## Point defects in crystals that contain calcium: maximum shift of a host atom and defect formation energy

This table collects calculated maximum shift of a host atom and defect formation energy for 7 point defects in crystals that contain calcium, obtained with SevenNet-l3i5 in SevenNet 0.13.0.

| crystal | crystal structure | defect | max. shift of a host atom (Å) | defect formation energy (eV) |
|---|---|---|---|---|
| Ca2Ge2Sn | P4/mbm | Ca vacancy, cell of 29 atoms | 0.1 | 2.230 |
| CaAl2 | cubic Laves | Ca vacancy, cell of 23 atoms | 0.1 | 0.851 |
| CaCuO2 | P4/mmm | Ca vacancy, cell of 31 atoms | 0.1 | 6.730 |
| CaF2 | fluorite | Ca vacancy, cell of 47 atoms | 0.2 | 1.398 |
| Ca3Ag3As2P | P-62m | Ag-on-Ca antisite, cell of 27 atoms | 0.3 | 2.805 |
| CaPd2 | cubic Laves | Ca vacancy, cell of 23 atoms | 0.5 | 0.095 |
| CaAlF5 | C2/c | O interstitial, cell of 29 atoms | 1.4 | 2.925 |

In this table, the defect formation energy and the maximum shift of a host atom show no clear relation.